**Calculated band gap, formation energy and density of crystals of four elements**

For 10 crystals of four elements, the band gap, formation energy and density were calculated with LDA using VASP 6.6.1, and the results are given below. Measured band gaps are usually larger than those calculated with LDA. Calculations of this kind do not show whether all of these crystals can be made. Some of them exist only on paper.

| crystal | structure | band gap (eV) | formation energy (eV/atom) | density (g/cm³) |
|---|---|---|---|---|
| LaLuAl2O6 | R32 | 4.889 | -3.7616 | 7.649 |
| SrSc2TiO6 | R3 | 3.457 | -3.6681 | 4.507 |
| NaLaZr2O6 | Amm2 | 3.347 | -3.5349 | 5.382 |
| Ca2ZrTiO6 | I4/m | 2.860 | -3.6111 | 4.473 |
| KLiTa2O6 | Pmm2 | 2.044 | -3.0205 | 6.796 |
| Ga2B3P3N2 | Cm | 0.000 | -0.3070 | 4.114 |
| Al2InBAs4 | R3m | 0.000 | -0.0785 | 4.645 |
| TiVCrN3 | P-3m1 | 0.000 | -1.3958 | 6.263 |
| TiNbPb2Se6 | P-3m1 | 0.000 | -0.5972 | 7.340 |
| PdPtRuSi3 | P4mm | 0.000 | -0.4048 | 10.118 |

- A tendency is seen for the band gap to be smaller where the formation energy is higher.
- An exception to this tendency is NaLaZr2O6: its formation energy is higher than that of Ca2ZrTiO6 (-3.5349 eV/atom against -3.6111 eV/atom), yet its band gap is larger (3.347 eV against 2.860 eV).
- Of the crystals listed, 5 contain oxygen. Their mean band gap is 3.319 eV, against 0.000 eV for the remaining entries.